The table below gives the volume per atom, formation energy and maximum zone-centre phonon frequency without LO shift of 15 crystals of four elements, all calculated with PBEsol in the unnamed code.

```
crystal,structure,volume per atom (Å³),formation energy (eV/atom),"max. phonon at Γ, no LO shift (cm⁻¹)"
NbWSi2Ge2,Cmmm,14.6,-0.347,363
ZrHf2MoPb2,Immm,21.7,-0.028,226
ZnHgSeS,P3m1,23.8,-0.431,310
Ca2TiNbO6,P4/mmm,12.0,-3.020,721
LaAgSeO,P3m1,22.8,-1.658,296
HfTiPb2O6,P4mm,13.4,-2.474,771
NbGaRhRu,P4mm,14.4,-0.460,238
NbNiWMo,F-43m,14.8,0.108,228
ZrVW2N2,Amm2,12.5,-0.649,731
InBi2BrO4,P4/mmm,16.6,-1.374,534
CrW3C2N2,Fmm2,9.7,-0.371,732
HfTiPC,P3m1,13.6,-0.898,555
Cd4HgTe4Se,Imm2,33.0,-0.352,182
Hg3TeSeS,Imm2,29.4,-0.166,219
MgHfTa2O8,P2,11.5,-3.081,839
```

A higher maximum zone-centre phonon frequency without LO shift generally goes with a smaller volume per atom in this table, with some exceptions. Compared with NbNiWMo, ZnHgSeS has the higher maximum zone-centre phonon frequency without LO shift (310 cm⁻¹ against 228 cm⁻¹) and yet the larger volume per atom (23.8 Å³ against 14.8 Å³). In this table the highest maximum zone-centre phonon frequency without LO shift belongs to MgHfTa2O8 (839 cm⁻¹) and the lowest to Cd4HgTe4Se (182 cm⁻¹). Among the entries, 4 crystals contain selenium. Their mean maximum zone-centre phonon frequency without LO shift is 252 cm⁻¹, while that of the others is 540 cm⁻¹.